optB88-vdW calculations in SIESTA gave the density of states near the Fermi level, density and volume per atom listed here for 15 crystals that contain palladium.

```
crystal            DOS within 0.2 eV of the Fermi level (states/eV per atom)  density (g/cm³)  volume per atom (Å³)
MnPd (CsCl type)                                                        0.56             8.85                15.136
AgPd (WC type)                                                          0.49            10.80                16.472
Ni2PdSn (Heusler)                                                       0.63             9.88                14.387
NiPd3Si3Ge (Pm)                                                         0.29             7.39                15.025
MgAgPdSn (F-43m)                                                        0.27             8.02                18.505
PdBi2 (I4/mmm)                                                          0.42            11.21                25.881
AuPd2 (Cmcm)                                                            1.24            13.94                16.272
Pd3IrSi3Ge (Pm)                                                         0.25             8.86                15.657
Al4Ni3Pd (P4/mmm)                                                       0.38             6.28                12.906
NiPdIrSi6 (Imm2)                                                        0.22             6.28                15.437
Ti2Pd (I4/mmm)                                                          0.67             6.96                16.085
Ni3Pd3Sn2 (Pmm2)                                                        0.61            10.15                14.981
CoNiPdSi6 (Imm2)                                                        0.25             5.00                14.472
HfPd (CsCl type)                                                        0.95            12.98                18.225
LiMgPdSn (F-43m)                                                        0.28             6.10                17.451
```

A higher density tends to go with a higher density of states near the Fermi level. PdBi2 goes against this: its density is higher than that of Ti2Pd (11.21 g/cm³ against 6.96 g/cm³), yet its density of states near the Fermi level is lower (0.42 states/eV per atom against 0.67 states/eV per atom). At 1.24 states/eV per atom, the density of states near the Fermi level of AuPd2 is the highest in the table. At 0.22 states/eV per atom, that of NiPdIrSi6 is the lowest.